Computed minimum direct gaps, crystals of space group R-3m

For 10 crystals of space group R-3m, the table gives the minimum direct gaps as calculated with HSE06@PBE in GPAW. The crystal structures used here are relaxed beforehand with PBEsol. The mean atomic mass is not a calculated result. It follows from the formula.

| crystal | minimum direct gap (eV) | mean atomic mass (u) |
|---|---|---|
| CaMgO2 | 6.19 | 24.1 |
| LiGaO2 | 5.90 | 27.2 |
| BaCaC2O6 | 6.11 | 29.7 |
| CsNaH2 | 3.43 | 39.5 |
| Sr2Ga2HgO6 | 2.09 | 55.6 |
| SrZr2Nb2Pb2O12 | 4.12 | 55.9 |
| Ba2Al2HgO6 | 2.53 | 56.8 |
| Zr3Hf3N8 | 2.04 | 65.8 |
| KYSe2 | 3.73 | 71.5 |
| YTlTe2 | 1.89 | 137.1 |

The minimum direct gap ranges from 1.89 eV for YTlTe2 to 6.19 eV for CaMgO2. As a rule, where the mean atomic mass is higher, the minimum direct gap is smaller. Compare KYSe2 with Sr2Ga2HgO6: KYSe2 has the higher mean atomic mass, 71.5 u against 55.6 u, while its minimum direct gap of 3.73 eV is larger than the 2.09 eV of Sr2Ga2HgO6. A further case is SrZr2Nb2Pb2O12, which has a higher mean atomic mass than CsNaH2 (55.9 u and 39.5 u) but a minimum direct gap that is larger than the one for CsNaH2 (4.12 eV versus 3.43 eV). Averaging the minimum direct gap gives 4.49 eV over the 6 crystals that contain oxygen and 2.77 eV over the others. Sr2Ga2HgO6 and SrZr2Nb2Pb2O12 have nearly the same mean atomic mass (55.6 u and 55.9 u), but clearly different minimum direct gaps (2.09 eV and 4.12 eV).